## Crystals of space group Cm: calculated linear thermal expansion coefficient at 300 K, Debye temperature, bulk modulus and volume per atom

The linear thermal expansion coefficient at 300 K, Debye temperature, bulk modulus and volume per atom of 8 crystals of space group Cm were calculated with PET-OMAD-S, using UPET, and are collected in the table.

| crystal | linear thermal expansion at 300 K (×10⁻⁶/K) | elastic Debye temperature (K) | bulk modulus (GPa) | volume per atom (Å³) |
|---|---|---|---|---|
| Mg6SbAs3 | 21.8 | 266.1 | 49 | 22.185 |
| Cd2TeS | 4.6 | 177.0 | 48 | 29.186 |
| Cd4Te3Se | 4.5 | 157.8 | 42 | 32.670 |
| Cd2TeSe | 4.2 | 164.7 | 45 | 31.083 |
| Cd2SeS | 3.8 | 193.1 | 55 | 26.398 |
| GaInN2 | 3.8 | 458.7 | 151 | 13.341 |
| GaAlN2 | 3.2 | 708.2 | 189 | 10.925 |
| Cd3HgS4 | 2.1 | 193.6 | 60 | 24.885 |

With 189 GPa, GaAlN2 shows the highest bulk modulus of the crystals listed, whereas Cd4Te3Se shows the lowest bulk modulus, 42 GPa. The data show a tendency for the volume per atom to be smaller in crystals whose bulk modulus is higher. The tendency does not hold for Cd2SeS relative to Mg6SbAs3: with 55 GPa against 49 GPa, Cd2SeS has the higher bulk modulus, but its volume per atom of 26.398 Å³ is larger than that of Mg6SbAs3, 22.185 Å³. The 5 crystals that contain cadmium have a mean bulk modulus of 50 GPa, the others one of 130 GPa.